**Maximum atomic spin moment and Fermi velocity of crystals with the Heusler structure**

Using LDA in FLEUR, we calculated the maximum atomic spin moment and Fermi velocity of 10 crystals with the Heusler structure, and the results are listed below. Structure relaxation was done separately, with PBEsol, ahead of the calculations reported here. Mean atomic mass needs no calculation of the crystal. It is fixed by the formula.

\begin{tabular}{lrrr}
\hline
crystal & mean atomic mass (u) & max. spin moment of an atom (μB) & mean Fermi velocity (×10⁵ m/s) \\
\hline
CrAlCo2 & 49 & 1.4 & 1.219 \\
FeCo2Ge & 62 & 2.6 & 2.145 \\
GaCo2Re & 93 & 0.8 & 1.606 \\
Mn2CrAl & 47 & 0.7 & 2.397 \\
TbInAu2 & 167 & 5.8 & 1.502 \\
TiGaFe2 & 57 & 0.5 & 1.957 \\
MnPt2Sb & 142 & 3.7 & 5.425 \\
CrCo2Si & 49 & 1.8 & 1.605 \\
FeRu2Pb & 116 & 3.0 & 2.947 \\
CoNi2Si & 51 & 0.9 & 2.136 \\
\hline
\end{tabular}

At the top end of the maximum atomic spin moment range sits TbInAu2 with 5.8 μB, and at the bottom end sits TiGaFe2 with 0.5 μB. In most cases, the crystals with a larger maximum atomic spin moment also show a higher mean atomic mass. Exceptions exist. For CrCo2Si, the maximum atomic spin moment is 1.8 μB and the mean atomic mass 49 u, for GaCo2Re they are 0.8 μB and 93 u, so the maximum atomic spin moment of CrCo2Si is larger while its mean atomic mass is lower.